We list 10 crystals of space group P4/mmm in the table below. Each row shows the elastic constant C11, minimum direct gap, density and mean nearest-neighbour distance of one crystal. These values were computed with PBEsol in VASP 6.6.1.

| crystal | C11 (GPa) | minimum direct gap (eV) | density (g/cm³) | mean nearest-neighbour distance (Å) |
|---|---|---|---|---|
| RbIBr2 | 10.3 | 1.239 | 2.78 | 2.883 |
| Rb4HCl3 | 26.4 | 3.447 | 2.77 | 3.159 |
| Na4BN2Cl | 57.9 | 1.185 | 1.34 | 2.066 |
| RbMg4As2P | 85.1 | 1.233 | 3.03 | 2.764 |
| Mg5ZnS6 | 154.6 | 1.773 | 3.07 | 2.553 |
| BaZrSeO2 | 245.2 | 1.907 | 5.81 | 2.418 |
| KLaZr2O6 | 311.2 | 3.177 | 5.45 | 2.217 |
| LiGaO2 | 316.2 | 1.123 | 5.40 | 1.909 |
| NaLaSi2O6 | 368.3 | 3.942 | 5.48 | 1.937 |
| InAlN2 | 422.3 | 2.414 | 6.57 | 2.205 |

No crystal in the table has an elastic constant C11 above that of InAlN2, which is 422.3 GPa. None has an elastic constant C11 below that of RbIBr2, which is 10.3 GPa. As a rule, a higher density goes with a higher elastic constant C11 in this table.

RbIBr2 and Na4BN2Cl form an exception. RbIBr2 has the higher density of the two, with 2.78 g/cm³ against 1.34 g/cm³. Its elastic constant C11, however, is lower, with 10.3 GPa against 57.9 GPa. Consider the 3 crystals that contain rubidium. Their elastic constant C11 has a mean of 40.6 GPa. The other crystals have a mean elastic constant C11 of 268.0 GPa.